The maximum atomic spin moments shown here for 11 crystals that contain cobalt come from PBEsol calculations run in the unnamed plane-wave code. No calculation is needed for the mean atomic mass, since the formula fixes it.

```
crystal,structure,mean atomic mass (u),max. spin moment of an atom (μB)
Ca2Co2O5,Pbam,31,1.665
Mn4FeCo3,P4/mmm,57,2.686
CoCu3,C2/c,62,1.470
Fe4Co3Pd,Im-3m,63,2.777
Co5Pd,P-3m1,67,1.803
Mn2CoRuGe2,P-6m2,69,2.477
Co2Mo,cubic Laves,71,0.529
Ba2CoCu2Se2O2,I4/mmm,72,1.803
Co5RhMo2,Amm2,74,0.483
GdCo5,P6/mmm,75,6.764
CoAg,R-3m,83,1.790
```

The maximum atomic spin moment ranges from 0.483 μB for Co5RhMo2 up to 6.764 μB for GdCo5. Knowing the maximum atomic spin moment of a crystal here doesn't tell you much about its mean atomic mass.